### Calculated formation energy, effective electron mass and effective hole mass of crystals that contain bromine

We calculated the formation energy, effective electron mass and effective hole mass of 14 crystals that contain bromine. The method was PBEsol, and the program was VASP.

| crystal | structure | formation energy (eV/atom) | electron mass (mₑ) | hole mass (mₑ) |
|---|---|---|---|---|
| K4BrF3 | Pm-3m | -2.34 | 0.50 | 1.8 |
| CsSrBr3 | Pnma | -2.15 | 0.34 | 1.2 |
| Mg3Br4F2 | I4/mmm | -2.11 | 0.38 | 1.3 |
| Cs3Rb2I3Br2 | I4/mmm | -1.75 | 0.35 | 1.1 |
| Cs2Pb2Br3Cl3 | P-4m2 | -1.47 | 0.22 | 0.2 |
| Cs2SnPbBr6 | P4/m | -1.39 | 0.17 | 0.1 |
| Cs3Sn2PbBr9 | P-3m1 | -1.37 | 0.12 | 0.1 |
| Rb2Ge2I3Br3 | Cm | -1.08 | 0.10 | 0.1 |
| Ca2Mg2As2IBr | Pmm2 | -0.97 | 0.20 | 1.7 |
| Mg6AsP2Br3 | R32 | -0.77 | 0.22 | 0.5 |
| NaAg2IBr2 | P3m1 | -0.74 | 0.22 | 0.8 |
| LiAuBr2 | R-3m | -0.71 | 0.24 | 0.7 |
| KAg3Br4 | Pm-3m | -0.67 | 0.20 | 0.6 |
| AlInPBr | Pm | -0.26 | 0.34 | 0.6 |

As a rule, the effective electron mass is larger where the effective hole mass is larger. The rule does not always hold. AlInPBr and Ca2Mg2As2IBr are a counterexample. With 1.7 mₑ against 0.6 mₑ, Ca2Mg2As2IBr has the larger effective hole mass. But its effective electron mass is smaller: 0.20 mₑ, against 0.34 mₑ for AlInPBr.